The table below gives the electron affinity and minimum direct gap of 9 films with (10-10) faces, which I calculated with WC in GPAW. The crystal structures were relaxed beforehand with PBE.

| crystal | crystal structure | film | electron affinity (eV) | minimum direct gap (eV) |
|---|---|---|---|---|
| CdSe(10-10) | wurtzite | 3.8 Å | 3.77 | 1.868 |
| Na3Sb(10-10) | P6_3/mmc | 4.6 Å | 2.35 | 0.403 |
| SiO2(10-10) | R32 | 9.3 Å | 3.30 | 4.361 |
| ZnTe(10-10) | wurtzite | 15.1 Å | 3.81 | 1.427 |
| SiC(10-10) | P6_3mc | 10.7 Å, H-capped | 2.49 | 2.482 |
| Al6As5P(10-10) | P31m | 6.0 Å | 4.39 | 1.335 |
| GaP(10-10) | wurtzite | 10.1 Å | 3.88 | 1.442 |
| CdTe(10-10) | wurtzite | 4.0 Å | 3.75 | 1.688 |
| ZnS(10-10) | wurtzite | 6.7 Å | 3.82 | 2.308 |

The minimum direct gap ranges from 0.403 eV for Na3Sb(10-10) to 4.361 eV for SiO2(10-10). For these crystals, electron affinity and minimum direct gap appear unrelated.